Calculated effective hole mass, density and lattice parameter a of crystals of space group P3m1

For 9 crystals of space group P3m1, the effective hole mass, density and lattice parameter a were calculated with LDA using GPAW, and the results are collected in the table below. Note on the mean atomic mass: it follows from the composition and is not an output of the calculations.

| crystal | hole mass (mₑ) | density (g/cm³) | a (Å) | mean atomic mass (u) |
|---|---|---|---|---|
| Be2AsI | 0.411 | 4.4 | 3.7762 | 55.0 |
| LaLuO3 | 1.155 | 8.6 | 3.7218 | 72.4 |
| Zn3BeSeS3 | 0.437 | 4.4 | 3.7004 | 47.5 |
| Al2TeSe | 0.302 | 4.0 | 3.8697 | 65.1 |
| HfPI | 0.742 | 7.4 | 3.7590 | 112.1 |
| Sn3SeS5 | 0.567 | 5.0 | 3.6552 | 66.2 |
| Ga2AsP | 0.159 | 4.8 | 3.8986 | 61.3 |
| MgCd2Te3 | 0.204 | 5.4 | 4.5146 | 105.3 |
| Al3AsP2 | 0.307 | 2.9 | 3.8910 | 36.3 |

The largest effective hole mass in the table belongs to LaLuO3, at 1.155 mₑ, and the smallest to Ga2AsP, at 0.159 mₑ. There is a broad tendency for a larger effective hole mass to go with a smaller lattice parameter a.

For LaLuO3 and Sn3SeS5 the pattern is reversed: LaLuO3 has the larger effective hole mass (1.155 mₑ vs 0.567 mₑ) but the larger lattice parameter a (3.7218 Å vs 3.6552 Å). The mean effective hole mass is 0.292 mₑ among the 3 crystals that contain arsenic and 0.568 mₑ among the rest.